### Crystals of space group P4/mmm that contain tungsten compared by Poisson's ratio and density

Here are 13 crystals of space group P4/mmm that contain tungsten, with their Poisson's ratio and density as calculated with PET-OMAD-S using UPET.

```
crystal	Poisson's ratio	density (g/cm³)
HfWSi2	0.4194	11.135
WMoSe6	0.3591	5.377
TiAlW2	0.3547	11.940
WMoS6	0.3423	3.932
PtWMo2	0.3387	15.615
WMo	0.3304	14.966
WS2O	0.3005	5.314
TiAl6W	0.2849	5.404
WMoO6	0.2748	5.690
WSO2	0.2718	6.092
AlRh2W	0.2704	12.556
WTeO6	0.2212	5.897
NbWSi4	0.2062	7.758
```

PtWMo2 tops the list for density with 15.615 g/cm³, while WMoS6 comes last with 3.932 g/cm³. No clear pattern links density and Poisson's ratio among these crystals. On average, the density comes to 5.113 g/cm³ for the 3 crystals that contain sulfur, and to 9.634 g/cm³ for the rest.